The table lists distance to the site's neighbours and substitution energy for 9 boron-doped crystals, all calculated with PBE in Quantum ESPRESSO 7.5.

| crystal | crystal structure | defect | mean distance to neighbours (Å) | substitution energy (eV) |
|---|---|---|---|---|
| TaNbC2 | P-6m2 | B-doped, cell of 32 atoms | 2.3390 | 0.40 |
| NbC | I4/mmm | B-doped, +1.6% biaxial strain in the (001) plane, cell of 32 atoms | 2.2824 | 0.07 |
| TiNbC2 | R-3m | B-doped, cell of 28 atoms | 2.2431 | 0.47 |
| Ti2C | R-3m | B-doped, cell of 36 atoms | 2.1703 | 1.17 |
| Si2GeC | P3m1 | B-doped, cell of 32 atoms | 2.0630 | -0.97 |
| TaWSi2C4 | P3m1 | B-doped, cell of 32 atoms | 2.0343 | 1.15 |
| TiSi4C5 | R3m | B-doped, cell of 40 atoms | 1.9865 | 1.92 |
| SiC | P6_3mc | B-doped, cell of 48 atoms | 1.9531 | 2.06 |
| Si3GeO8 | Cmmm | B-doped, cell of 24 atoms | 1.9525 | 4.41 |

The largest distance to the site's neighbours in the table is that of B-doped TaNbC2 (2.3390 Å), the smallest that of B-doped Si3GeO8 (1.9525 Å). On the whole, crystals with a higher substitution energy have a smaller distance to the site's neighbours, though not without exception. The trend fails for B-doped TaNbC2 and B-doped Si2GeC. Although the substitution energy of B-doped TaNbC2 is higher (0.40 eV, against -0.97 eV), its distance to the site's neighbours is larger, at 2.3390 Å against 2.0630 Å. For the 3 entries that contain niobium, the mean distance to the site's neighbours comes to 2.2882 Å, against 2.0266 Å for the others. All defects here are neutral, and their energies are for exchange of atoms with the pure elements.